Using r2SCAN as implemented in the unnamed plane-wave code, we obtain the density, mean nearest-neighbour distance and shear modulus of 16 crystals of two elements, shown in the table.

```
crystal              density (g/cm³)  mean nearest-neighbour distance (Å)  shear modulus (GPa)
Si3N4 (I-43d)                  3.484                                 1.74                164.7
Zr5Se4 (I4/m)                  6.406                                 2.77                 34.5
SiGe (C2/m)                    3.917                                 2.38                 63.1
Al2Ru (Cmcm)                   6.241                                 2.57                101.1
LiAg (CsCl type)               6.152                                 2.72                 13.9
Ge3Sn5 (P-43m)                 5.538                                 2.69                 31.7
ReO3 (ReO3 type)               7.395                                 1.87                139.7
ReGe2 (I4/mmm)                12.373                                 2.68                 96.0
SiGe4 (R-3m)                   4.766                                 2.42                 58.8
Si3Ge (C2/m)                   3.141                                 2.37                 66.0
ThOs2 (cubic Laves)           17.865                                 2.88                 27.6
Si3Ge (P3m1)                   3.145                                 2.37                 65.8
Zn3Au (Cu3Au type)            11.013                                 2.76                 24.2
V7Cu (I4/mmm)                  6.686                                 2.53                 46.9
Si7C (P-43m)                   2.503                                 2.13                 81.7
Ac3La (Cu3Au type)             7.757                                 3.96                  9.6
```

With 164.7 GPa, Si3N4 tops the table in shear modulus, and Ac3La comes last with 9.6 GPa. The shear modulus mostly decreases as the mean nearest-neighbour distance increases: a larger mean nearest-neighbour distance usually comes with a lower shear modulus. Al2Ru departs from this trend: its mean nearest-neighbour distance is larger than that of Si3Ge (P3m1) (2.57 Å against 2.37 Å), yet its shear modulus is higher (101.1 GPa against 65.8 GPa). Another exception involves ReGe2 and SiGe. The mean nearest-neighbour distance of ReGe2 is larger, at 2.68 Å compared with 2.38 Å, but its shear modulus of 96.0 GPa is higher than the 63.1 GPa of SiGe. Ge3Sn5 and ReGe2 have nearly the same mean nearest-neighbour distance (2.69 Å and 2.68 Å), but their shear modulus differs clearly (31.7 GPa against 96.0 GPa).